Computed change in volume per atom, density of states near the Fermi level and distance to the site's neighbours for a set of point defects in crystals that contain nitrogen

For 10 point defects in crystals that contain nitrogen, the change in volume per atom, density of states near the Fermi level and distance to the site's neighbours were calculated with PBE in the unnamed code, and the table gathers the results.

```
crystal      crystal structure                                            defect  change in volume (%)  DOS within 0.4 eV of the Fermi level (states/eV per atom)  mean distance to neighbours (Å)
Cd2Co3Cu3N2              P-4m2                                          8.33% Mn                  0.11                                                      0.597                            1.912
NbCrN                   P4/nmm                        Mo-doped, cell of 24 atoms                  1.46                                                      0.394                            2.131
Ti5C2N3                   C2/m                                           16.7% B                  1.68                                                      0.308                            2.179
ZrHfNbN3                  Imm2                                            20% Ta                 −0.08                                                      0.345                            2.236
Zr3TiN2                   Amm2                        Hf-doped, cell of 24 atoms                 −0.25                                                      0.532                            2.239
Zr4HfTiN6                   Cm                         C-doped, cell of 36 atoms                  0.43                                                      0.297                            2.283
HfN                  rock salt                                           3.7% Zr                  0.10                                                      0.289                            2.307
Zr2Hf3N5                  R-3m                                             20% O                  0.20                                                      0.343                            2.337
In2AsN                     R3m  7.14% Cd, −2% biaxial strain in the (0001) plane                  0.31                                                      0.191                            2.396
Zr4HfC2N3                   Cm                         P-doped, cell of 30 atoms                  2.88                                                      0.268                            2.473
```

Sorting the table by distance to the site's neighbours reveals a broad trend: crystals with a larger distance to the site's neighbours mostly have a lower density of states near the Fermi level. Hf-doped Zr3TiN2 and Ti5C2N3 with 16.7% B do not fit the pattern. The distance to the site's neighbours of Hf-doped Zr3TiN2, 2.239 Å, is larger than that of Ti5C2N3 with 16.7% B, 2.179 Å, but its density of states near the Fermi level is higher: 0.532 states/eV per atom versus 0.308 states/eV per atom.

At the top stands P-doped Zr4HfC2N3, whose distance to the site's neighbours of 2.473 Å is the largest in the table. At the other end lies Cd2Co3Cu3N2 with 8.33% Mn, at 1.912 Å. A mean distance to the site's neighbours of 2.327 Å for the 5 crystals that contain hafnium stands against 2.171 Å for all the others. The distance to the site's neighbours of ZrHfNbN3 with 20% Ta is 2.236 Å, almost that of Hf-doped Zr3TiN2, 2.239 Å. Their densities of states near the Fermi level, 0.345 states/eV per atom and 0.532 states/eV per atom, are clearly apart.